## Crystals that contain indium: calculated mean nearest-neighbour distance and minimum direct gap

This memo covers 16 crystals that contain indium. Their mean nearest-neighbour distance and minimum direct gap come from PBEsol calculations run in Quantum ESPRESSO and are given in the table that follows. Do not count the mean atomic mass among the computed results. It is fixed by the formula.

| crystal | mean nearest-neighbour distance (Å) | minimum direct gap (eV) | mean atomic mass (u) |
|---|---|---|---|
| AlGaIn2P4 (Cm) | 2.41 | 0.9 | 56.28 |
| Cs2AlInH6 (Fm-3m) | 2.12 | 1.1 | 41.37 |
| Al3In2P5 (Imm2) | 2.39 | 1.2 | 46.55 |
| AlGaIn2As4 (P-42m) | 2.51 | 0.2 | 78.25 |
| ScAl2InN4 (Pm) | 1.94 | 2.3 | 33.72 |
| GaInP2 (P-4m2) | 2.42 | 0.9 | 61.62 |
| Ba2InSbTe5 (Cmc2_1) | 2.99 | 0.8 | 127.69 |
| Ga3InN4 (P-4m2) | 1.98 | 0.9 | 47.50 |
| LaInO3 (Pnma) | 2.20 | 2.9 | 60.35 |
| In6AsP5 (Cm) | 2.55 | 0.3 | 76.56 |
| AlInAsP (Pmm2) | 2.45 | 1.0 | 61.92 |
| AlIn3As2P2 (Pmm2) | 2.49 | 0.5 | 72.90 |
| Al3InP4 (Pm) | 2.38 | 1.6 | 39.96 |
| InCl (rock salt) | 3.13 | 1.0 | 75.13 |
| Al2InP3 (Imm2) | 2.39 | 1.6 | 43.62 |
| Sc2AlInN4 (P2/m) | 2.18 | 1.5 | 35.97 |

The largest mean nearest-neighbour distance in the table belongs to InCl, and the smallest mean nearest-neighbour distance belongs to ScAl2InN4. In most rows, a higher mean atomic mass is paired with a larger mean nearest-neighbour distance. Treat this as a tendency, not a rule.

When Ga3InN4 and Al3InP4 are compared, the tendency is reversed: Ga3InN4 has the higher mean atomic mass, 47.50 u against 39.96 u, yet its mean nearest-neighbour distance is smaller, 1.98 Å against 2.38 Å. In6AsP5 and InCl have nearly the same mean atomic mass (76.56 u and 75.13 u), but clearly different mean nearest-neighbour distance: 2.55 Å against 3.13 Å.